## The ionisation energy, minimum direct gap and electron affinity of sheets that contain tellurium

This table gives 7 sheets that contain tellurium and their ionisation energy, minimum direct gap and electron affinity. All values come from PBEsol calculations run in GPAW. The geometries come from an earlier relaxation with rev-vdW-DF2.

| crystal | form | ionisation energy (eV) | minimum direct gap (eV) | electron affinity (eV) |
|---|---|---|---|---|
| WMoTe2Se2 | single layer | 4.957 | 1.27 | 3.7 |
| WMoTe3Se | 2 layers | 4.605 | 1.12 | 3.7 |
| WTe2 | turned 180°, Te over a hollow | 4.771 | 1.10 | 3.7 |
| WMoTe4 | single layer | 4.744 | 1.08 | 3.7 |
| MoTe2 | 4 layers | 4.812 | 1.04 | 4.1 |
| GeBiSbTe4 | single layer | 5.108 | 1.00 | 4.3 |
| SnBiSbTe4 | turned 180°, Te over Sb | 4.850 | 0.44 | 4.4 |

Crystals with a larger electron affinity mostly have a smaller minimum direct gap. The minimum direct gap of WMoTe2Se2 is 1.27 eV. This is the largest value in the table. The minimum direct gap of SnBiSbTe4 is the smallest, at 0.44 eV. The mean minimum direct gap is 1.14 eV for the 4 crystals that contain tungsten. It is 0.83 eV for the rest.